# Calculated volume per atom and density of crystals with the fcc structure

Here you will find 8 crystals with the fcc structure with their volume per atom and density, each value calculated using BLYP as implemented in VASP.

| crystal | volume per atom (Å³) | density (g/cm³) |
|---|---|---|
| Ni | 11.4 | 8.53 |
| Mn | 11.1 | 8.20 |
| Sn | 30.9 | 6.38 |
| Zr | 24.1 | 6.30 |
| Sr | 56.3 | 2.58 |
| C | 8.2 | 2.43 |
| Na | 37.4 | 1.02 |
| Li | 19.9 | 0.58 |

Knowing the density of a crystal here tells you little about its volume per atom, because the two do not track each other in any clear way. To get the density, divide the mean atomic mass (in u) by the volume per atom (in Å³) and multiply by 1.6605. The result is in g/cm³.